# Defect formation energy, outward shift of the neighbours and maximum shift of a host atom for a set of arsenic vacancies

Below are the defect formation energy, outward shift of the neighbours and maximum shift of a host atom of 12 arsenic vacancies. All values come from calculations with PBEsol in VASP.

<table>
<tr><th>crystal</th><th>crystal structure</th><th>defect</th><th>defect formation energy (eV)</th><th>mean outward shift of neighbours (Å)</th><th>max. shift of a host atom (Å)</th></tr>
<tr><td>Al7As6P</td><td>R3m</td><td>As vacancy (site 4 of 6), cell of 41 atoms</td><td>3.9</td><td>−0.291</td><td>0.359</td></tr>
<tr><td>RuAsP</td><td>Pmn2_1</td><td>As vacancy, cell of 23 atoms</td><td>3.1</td><td>0.152</td><td>0.304</td></tr>
<tr><td>LiCoAs</td><td>P4/nmm</td><td>As vacancy, cell of 23 atoms</td><td>2.9</td><td>−0.021</td><td>0.081</td></tr>
<tr><td>ZrZn4As2P2</td><td>P4/mmm</td><td>As vacancy (4-fold site), cell of 35 atoms</td><td>2.9</td><td>0.206</td><td>0.317</td></tr>
<tr><td>RbMg2AsSe</td><td>I-4m2</td><td>As vacancy, −1% biaxial strain in the (001) plane, cell of 24 atoms</td><td>2.6</td><td>0.204</td><td>0.832</td></tr>
<tr><td>Al3In2SbAs4</td><td>R3m</td><td>As vacancy (site 3 of 4), cell of 29 atoms</td><td>2.6</td><td>−0.332</td><td>0.422</td></tr>
<tr><td>Ga3In3As5P</td><td>Pmm2</td><td>As vacancy (site 2 of 3), cell of 23 atoms</td><td>2.5</td><td>−0.136</td><td>0.569</td></tr>
<tr><td>GaIn3As2P2</td><td>Pmm2</td><td>As vacancy (next to 4 In), cell of 31 atoms</td><td>2.2</td><td>−0.261</td><td>0.532</td></tr>
<tr><td>Si3As4</td><td>P-43m</td><td>As vacancy, cell of 27 atoms</td><td>2.1</td><td>−0.498</td><td>1.217</td></tr>
<tr><td>Ga3In2Sb2As3</td><td>R3m</td><td>As vacancy (site 3 of 3), cell of 29 atoms</td><td>1.6</td><td>−0.480</td><td>1.210</td></tr>
<tr><td>Mn2Cu2SbAs</td><td>P4mm</td><td>As vacancy, cell of 23 atoms</td><td>1.0</td><td>−0.266</td><td>1.980</td></tr>
<tr><td>AlGa5As2N4</td><td>P3m1</td><td>As vacancy (next to 3 Al and 1 Ga), cell of 35 atoms</td><td>−0.9</td><td>−0.394</td><td>0.511</td></tr>
</table>

The defect formation energy ranges from −0.9 eV for the As vacancy in AlGa5As2N4 to 3.9 eV for the As vacancy in Al7As6P. There is a general trend in the table. When the defect formation energy is higher, the maximum shift of a host atom is in most cases smaller. Compare the As vacancy in RbMg2AsSe with the As vacancy in AlGa5As2N4: the defect formation energy is higher for the As vacancy in RbMg2AsSe (2.6 eV) than for the As vacancy in AlGa5As2N4 (−0.9 eV), while the maximum shift of a host atom of the As vacancy in RbMg2AsSe (0.832 Å) is larger than that of the As vacancy in AlGa5As2N4 (0.511 Å). This is an exception to the tendency. The defects are neutral, and their energies are for atoms exchanged with the pure elements.